### Calculated mean nearest-neighbour distance and surface energy, films that contain lead

The following table holds mean nearest-neighbour distance and surface energy of 9 films that contain lead, as computed with PET-MAD-S 1.6 in UPET.

| crystal | crystal structure | film | mean nearest-neighbour distance (Å) | surface energy (J/m²) |
|---|---|---|---|---|
| SnPb4Se5(100) | I4/mmm | 8.8 Å | 2.84 | 0.262 |
| Pb6TeSe2S3(100) | C2/m | 6.4 Å | 2.71 | 0.503 |
| MgPbTeSe(11-20) | R3m | 8.5 Å | 2.70 | 0.303 |
| Li2AgPb(110) | F-43m | 4.7 Å | 2.74 | 0.585 |
| PbS2(100) | I4/mcm | 6.1 Å | 2.35 | 0.373 |
| PbSe(110) | rock salt | 6.5 Å | 3.01 | 0.598 |
| Pb2TeSe(110) | P4mm | 12.7 Å | 2.91 | 0.146 |
| PdPb2(101) | I4/mcm | 4.5 Å | 2.77 | 0.552 |
| PdPb4(110) | Ccce | 11.8 Å | 2.80 | 0.528 |

In this table the surface energy and the mean nearest-neighbour distance show no clear relation.